Density of states near the Fermi level and formation energy of crystals of three elements

Below you will find 14 crystals of three elements, together with their density of states near the Fermi level and formation energy. These numbers were calculated using CP2K and PBE. The mean atomic mass is fixed by the formula alone, so it does not depend on the calculations.

```
crystal   structure  DOS within 0.2 eV of the Fermi level (states/eV per atom)  formation energy (eV/atom)  mean atomic mass (u)
ZrSnS4         Cmmm                                                      0.122                     −0.8321                 56.36
NiPb3P4       I-42m                                                      0.257                      0.0701                100.52
Ti2CN        P4/mmm                                                      0.321                     −1.3924                 30.44
ZrTa2N3      I4/mmm                                                      0.388                     −1.2506                 82.52
Nb2CrSi6       C222                                                      0.420                     −0.4127                 45.15
NbCrC2       P4/mmm                                                      0.486                     −0.1874                 42.23
TaNb3C4       P-6m2                                                      0.500                     −0.4697                 63.46
VW2N3          Amm2                                                      0.516                     −0.5735                 76.77
Ta2CN          Imm2                                                      0.518                     −0.8241                 96.98
ZrWGe2         Immm                                                      0.520                     −0.0543                105.08
HfTiSi2        Cmmm                                                      0.531                     −0.4773                 70.63
Nb3V2N5        R-3m                                                      0.644                     −1.0199                 45.06
NbAl2Ir       I-4m2                                                      0.649                     −0.4656                 84.77
TaVSi2         R-3m                                                      0.778                     −0.0295                 72.02
```

Of the crystals in the table, TaVSi2 has the highest density of states near the Fermi level, at 0.778 states/eV per atom, and ZrSnS4 has the lowest, at 0.122 states/eV per atom. Knowing the formation energy of a crystal in this table tells us little about its density of states near the Fermi level. Although ZrSnS4 and Ta2CN are almost level in formation energy (−0.8321 eV/atom against −0.8241 eV/atom), the density of states near the Fermi level of ZrSnS4 is 0.122 states/eV per atom and that of Ta2CN is 0.518 states/eV per atom.